## Hydrogen-doped crystals: substitution energy, maximum atomic spin moment and gap between filled and empty levels

Here we have 8 hydrogen-doped crystals, and for each one the substitution energy, maximum atomic spin moment and gap between filled and empty levels were calculated with r2SCAN, using VASP.

```
crystal  crystal structure                     defect  substitution energy (eV)  max. spin moment of an atom (μB)  gap between filled and empty levels (eV)
CaSeO4              I4_1/a  H-doped, cell of 24 atoms                     3.418                               0.2                                       1.6
ThO2              fluorite  H-doped, cell of 24 atoms                     6.561                               0.1                                       0.0
Li2O          antifluorite  H-doped, cell of 48 atoms                     8.168                               0.0                                       0.0
BeO               P4_2/mnm  H-doped, cell of 64 atoms                     9.329                               0.1                                       2.0
GeNi2O4             spinel  H-doped, cell of 28 atoms                     3.881                               1.7                                       1.0
CaCrF4              I4/mcm  H-doped, cell of 24 atoms                     4.912                               3.8                                       2.2
SrSiO3    cubic perovskite  H-doped, cell of 40 atoms                     5.856                               0.3                                       0.9
SiO2                 I-42d  H-doped, cell of 24 atoms                     7.220                               0.2                                       1.7
```

If you run down the column, H-doped CaCrF4 has the largest maximum atomic spin moment at 3.8 μB, and H-doped Li2O has the smallest at 0.0 μB. If you sort by maximum atomic spin moment, the substitution energies tend to drop as you go, so a larger maximum atomic spin moment mostly goes with a lower substitution energy. An exception is H-doped CaCrF4: its maximum atomic spin moment is larger than that of H-doped CaSeO4 (3.8 μB against 0.2 μB), yet its substitution energy is higher (4.912 eV against 3.418 eV).